### Crystals that contain arsenic: shear modulus, elastic constant C33 and mean nearest-neighbour distance

Below you will find 7 crystals that contain arsenic. Their shear modulus, elastic constant C33 and mean nearest-neighbour distance were computed with PET-OMAD-S in UPET. The mean atomic mass does not come out of the calculations but follows from the chemical formula.

```
crystal            shear modulus (GPa)  C33 (GPa)  mean atomic mass (u)  mean nearest-neighbour distance (Å)
Al2GaInBAs5 (R3m)                   35        154                    62                                2.364
AlGa3InAs5 (R3m)                    33        123                    73                                2.470
Al2GaIn2As5 (R3m)                   30        117                    73                                2.501
CdGeAs2 (I-42d)                     26         77                    84                                2.493
AlInBiAs (R3m)                      21         84                   106                                2.578
CdAs2 (I4_122)                      19         81                    87                                2.529
RbSr2AsI2 (P-6m2)                   12         43                    98                                3.311
```

Crystals with a higher elastic constant C33 tend to have a higher shear modulus as well, though not in every case. The tendency does not hold for AlInBiAs and CdGeAs2. The elastic constant C33 of AlInBiAs is 84 GPa and that of CdGeAs2 is 77 GPa, but the shear modulus of AlInBiAs (21 GPa) is lower than that of CdGeAs2 (26 GPa).